Crystals that contain selenium compared by density and volume per atom

We use Quantum ESPRESSO 7.5 to calculate, with PBEsol, the density and volume per atom of 16 crystals that contain selenium. The table collects the results. We obtain the mean atomic mass from the formula alone, not from the calculations.

\begin{tabular}{lrrrr}
\hline
crystal & structure & mean atomic mass (u) & density (g/cm³) & volume per atom (Å³) \\
\hline
HgPbSe2 & P-4m2 & 141.4 & 6.978 & 33.7 \\
Sn3Te2Se & P-3m1 & 115.1 & 6.498 & 29.4 \\
Cd3Hg2Se5 & I-4m2 & 113.3 & 6.594 & 28.5 \\
Mg3TeSe2 & P3m1 & 59.7 & 3.494 & 28.4 \\
Pb4Se3S & P4/mmm & 137.2 & 8.287 & 27.5 \\
InAgSe2 & I-42d & 95.2 & 5.796 & 27.3 \\
K2ZrWSe6 & P4/mmm & 82.7 & 5.211 & 26.4 \\
InSe & I4/mcm & 96.9 & 6.113 & 26.3 \\
NaGaSe2 & I-42d & 62.7 & 3.997 & 26.0 \\
ScTlSeS & P2\_1/m & 90.1 & 6.348 & 23.6 \\
Cu2HgSiSe4 & I-4 & 84.0 & 6.309 & 22.1 \\
Zn6SeS5 & P3m1 & 52.6 & 4.445 & 19.7 \\
TiSnSeO2 & Pmm2 & 55.5 & 5.351 & 17.2 \\
TlCu2Se2O10 & C2/m & 43.3 & 4.833 & 14.9 \\
BeSeO4 & I-4 & 25.3 & 3.259 & 12.9 \\
Zn3CdSe4O12 & P-1 & 40.8 & 5.725 & 11.8 \\
\hline
\end{tabular}

Pb4Se3S has the highest density in the table, 8.287 g/cm³, and BeSeO4 has the lowest density, 3.259 g/cm³. Crystals with a higher density mostly have a higher mean atomic mass as well. The tendency fails for Zn3CdSe4O12 against NaGaSe2: the density of Zn3CdSe4O12 is higher (5.725 g/cm³ versus 3.997 g/cm³), and still its mean atomic mass is lower (40.8 u versus 62.7 u). We see that NaGaSe2 is less dense than Zn3CdSe4O12 despite its heavier atoms. Each atom of NaGaSe2 takes up 26.0 Å³, while each atom of Zn3CdSe4O12 takes up 11.8 Å³. Because density is mass per atom divided by volume per atom, the larger volume decides the outcome. On average, the density is 6.627 g/cm³ for the 3 crystals that contain mercury and 5.335 g/cm³ for the others. A similar density does not guarantee a similar mean atomic mass: InAgSe2 and Zn3CdSe4O12 give 5.796 g/cm³ and 5.725 g/cm³, but 95.2 u and 40.8 u.